We computed the band gap, ionisation energy and electron affinity of 9 films that contain calcium with HSE06 in Quantum ESPRESSO. The values are listed below. The crystal structures used here had been relaxed beforehand with r2SCAN.

| crystal | crystal structure | film | band gap (eV) | ionisation energy (eV) | electron affinity (eV) |
|---|---|---|---|---|---|
| CaF2(111) | – | 9 Å, F at the surface | 8.614 | 9.7 | 1.05 |
| Ca3Cl2F4(111) | – | 9 Å, Cl at the surface | 6.911 | 9.6 | 2.65 |
| CaMoO4(001) | I4_1/a | 8.5 Å | 4.830 | 8.5 | 3.70 |
| CaSO4(001) | Cmcm | 7.0 Å | 7.129 | 8.4 | 1.23 |
| Ca3Br2F4(111) | – | 9 Å, Br at the surface | 5.432 | 8.3 | 2.85 |
| CaBr2(001) | rutile | 4.4 Å | 5.857 | 8.2 | 2.31 |
| CaCl2(001) | Pnnm | 6.2 Å | 5.896 | 7.4 | 1.53 |
| CaC2(010) | C2/c | 8.2 Å | 3.433 | 6.2 | 2.78 |
| CaZn2P2(11-20) | P-3m1 | 6.0 Å | 1.437 | 4.6 | 3.19 |

Looking down the table, one sees that the electron affinity mostly runs opposite to the band gap: crystals with a larger band gap usually have a smaller electron affinity. The trend does not hold for Ca3Cl2F4(111) and CaBr2(001). Although Ca3Cl2F4(111) has the larger band gap of the two (6.911 eV against 5.857 eV), its electron affinity is larger than that of CaBr2(001) (2.65 eV against 2.31 eV). The electron affinity ranges from 1.05 eV for CaF2(111) to 3.70 eV for CaMoO4(001).